# Calculated maximum atomic spin moment and density of states near the Fermi level of point defects in crystals that contain copper

Table 1 gives calculated values of maximum atomic spin moment and density of states near the Fermi level for 7 point defects in crystals that contain copper. The calculations used LDA and were run in GPAW. Before these calculations, all structures had been relaxed with PBEsol.

```
crystal   crystal structure                        defect  max. spin moment of an atom (μB)  DOS within 0.4 eV of the Fermi level (states/eV per atom)
Mn3CuAs2               P4mm                         25% P                              2.93                                                       0.70
Co3Cu2                P-3m1                      16.7% Ru                              1.58                                                       0.91
CoCu2Pt3               P3m1                      16.7% Ir                              1.77                                                       0.85
SrTiCuH6              F-43m  Cu vacancy, cell of 35 atoms                              0.55                                                       0.62
Cu                      fcc    Mn-doped, cell of 27 atoms                              3.28                                                       0.33
Cu3Pt            Cu3Au type                        25% Fe                              2.66                                                       0.53
NiCu                   R-3m                        25% Au                              0.13                                                       1.25
```

NiCu with 25% Au shows the highest density of states near the Fermi level in the table, with 1.25 states/eV per atom. Mn-doped Cu lies at the other end, with 0.33 states/eV per atom. Crystals with a larger maximum atomic spin moment tend to have a lower density of states near the Fermi level. CoCu2Pt3 with 16.7% Ir runs against this tendency when compared with the Cu vacancy in SrTiCuH6. Its maximum atomic spin moment is larger, with 1.77 μB as opposed to 0.55 μB. Its density of states near the Fermi level, however, is higher, with 0.85 states/eV per atom as opposed to 0.62 states/eV per atom.